The table below lists volume per atom, longitudinal speed of sound and shear modulus for 17 crystals of four elements, all calculated with Stillinger-Weber in LAMMPS.

| crystal | structure | volume per atom (Å³) | longitudinal speed of sound (km/s) | shear modulus (GPa) |
|---|---|---|---|---|
| CdHgTeSe | I-4m2 | 30.783 | 3.2 | 19.98 |
| ZnCd2Te2Se | Imm2 | 29.928 | 3.8 | 23.45 |
| Cd8Te3Se4S | R3m | 29.553 | 3.8 | 26.27 |
| CdHgTeS | R3m | 29.114 | 3.4 | 20.70 |
| CdHgTeS | Pmm2 | 29.068 | 3.4 | 21.16 |
| Zn2CdTe2Se | P3m1 | 28.042 | 3.9 | 23.55 |
| Hg6TeSe3S2 | Pm | 27.911 | 3.1 | 18.96 |
| Hg4TeSeS2 | P1 | 27.812 | 3.2 | 19.47 |
| Zn6CdTe4Se3 | R3m | 26.509 | 4.2 | 25.50 |
| Cd12TeSeS10 | P1 | 25.758 | 4.7 | 37.86 |
| ZnCd3TeS3 | R3m | 25.643 | 4.6 | 34.01 |
| Zn8Te4Se3S | I-4m2 | 25.273 | 4.8 | 32.30 |
| Zn4Te2SeS | P1 | 24.928 | 4.9 | 32.78 |
| ZnHg5SeS5 | P2 | 24.659 | 3.6 | 22.22 |
| Zn8Te3Se2S3 | Pm | 23.921 | 5.1 | 34.05 |
| Zn4TeSe2S | P1 | 23.565 | 4.9 | 33.74 |
| Zn4TeSeS2 | I-42m | 22.829 | 5.1 | 34.77 |

At one end of the shear modulus range we find Cd12TeSeS10 with 37.86 GPa, and at the other end Hg6TeSe3S2 with 18.96 GPa. There is a clear tendency in the table for a higher shear modulus to come with a higher longitudinal speed of sound. The tendency does not hold for Cd12TeSeS10 and Zn4Te2SeS. The shear modulus is 37.86 GPa for Cd12TeSeS10 and 32.78 GPa for Zn4Te2SeS, while the longitudinal speed of sound is 4.7 km/s and 4.9 km/s respectively, so the longitudinal speed of sound of Cd12TeSeS10 is lower.